# Energy above the bulk and mean nearest-neighbour distance for a set of sheets that contain tin

Below are energy above the bulk and mean nearest-neighbour distance for 13 sheets that contain tin, as obtained from calculations with r2SCAN+D3(BJ) in VASP.

```
crystal	form	energy above the bulk (J/m²)	mean nearest-neighbour distance (Å)
Pt2SnS6	single layer	0.313	2.41
TiTaSnS6	2 layers	0.369	2.43
VSnSe2S2	single layer	0.352	2.47
TiSn2Se3S3	2 layers	0.321	2.53
GeSnSe3S	2 layers	0.317	2.54
ZrSn2S6	single layer	0.290	2.56
SnS2	3 layers	0.294	2.57
Sn3Se2S4	single layer	0.282	2.60
GeSn2Se6	2 layers	0.304	2.63
GeSn3Se8	2 layers	0.313	2.65
SnSe2	3 layers	0.304	2.71
CdSnTeSe	single layer	0.295	2.76
SnPbI6	single layer	0.183	2.93
```

Of all entries, TiTaSnS6 shows the highest energy above the bulk (0.369 J/m²) and SnPbI6 the lowest (0.183 J/m²). Crystals with a larger mean nearest-neighbour distance tend to have a lower energy above the bulk. GeSn3Se8 and ZrSn2S6 do not follow this tendency. GeSn3Se8 has the larger mean nearest-neighbour distance (2.65 Å against 2.56 Å), but its energy above the bulk is higher (0.313 J/m² against 0.290 J/m²).